### Table: band gap on the k-point mesh and volume per atom for crystals that contain calcium

Runs with PBE+U in VASP give the band gap on the k-point mesh and volume per atom of 12 crystals that contain calcium shown below. Zero stands for any gap under 0.1 eV.

```
crystal             gap on the k-point mesh (eV)  volume per atom (Å³)
Ca2TmMn4O8 (Amm2)                           0.00                 13.79
Ca3NiIrO7 (I4mm)                            0.00                 12.49
CaMnGe2O7 (Ama2)                            0.94                 13.94
Ca5V3O12 (P-1)                              1.11                 11.88
CaLaCo3O7 (P2_1)                            1.29                 13.91
Ca3ScMnO6 (C2/c)                            1.38                 12.51
Ca4Cr6MoO16 (Fmm2)                          1.41                 16.97
CaFeCoO4 (Pmmn)                             2.04                 11.71
Ca2CrGaO5 (Ima2)                            2.29                 12.54
Ca4Fe6O13 (Fmm2)                            3.09                 16.73
Cs4CaCo3F12 (P1)                            3.40                 17.93
CaNiSi2O6 (C2/c)                            4.53                 11.29
```

Sorted by volume per atom, the crystals show no clear pattern in band gap on the k-point mesh. The volume per atom hardly separates Ca3NiIrO7 (12.49 Å³) from Ca2CrGaO5 (12.54 Å³), yet the band gap on the k-point mesh does: 0.00 eV for the first, 2.29 eV for the second. At the top in volume per atom stands Cs4CaCo3F12 with 17.93 Å³, at the bottom CaNiSi2O6 with 11.29 Å³.